## Crystals of three elements: minimum direct gap, density and formation energy

For 10 crystals of three elements, the minimum direct gap, density and formation energy were calculated with r2SCAN+rVV10, using VASP. The results are given in the following table.

```
crystal         structure  minimum direct gap (eV)  density (g/cm³)  formation energy (eV/atom)
Cu7AgO4              P2/m                    0.719              6.4                     -0.4758
Cs2PdI6            I4/mmm                    0.781              5.2                     -1.1906
Ge2SeS                 Pm                    1.149              4.7                     -0.2633
WGeO4                Pnna                    1.464              6.9                     -1.9604
HfPtS4              P-3m1                    1.596              6.7                     -1.1957
Ge2CO2              I-4m2                    1.869              5.3                     -0.7969
MgSnO3               P4mm                    2.014              4.7                     -2.0312
ZnSn3O4              Amm2                    2.236              5.9                     -1.3909
SrMgS2             P4/mmm                    2.251              3.2                     -1.9229
RbCdF3   cubic perovskite                    5.558              4.9                     -2.7439
```

The highest formation energy in the table was found for Ge2SeS (-0.2633 eV/atom), the lowest for RbCdF3 (-2.7439 eV/atom). Crystals with a higher formation energy generally had a smaller minimum direct gap. An exception to this tendency was Ge2CO2: its formation energy was higher than that of WGeO4 (-0.7969 eV/atom against -1.9604 eV/atom), yet its minimum direct gap was larger (1.869 eV against 1.464 eV). SrMgS2 and MgSnO3 also departed from the tendency: the formation energy of SrMgS2 was higher (-1.9229 eV/atom compared with -2.0312 eV/atom), but its minimum direct gap (2.251 eV) was larger than the minimum direct gap of MgSnO3 (2.014 eV).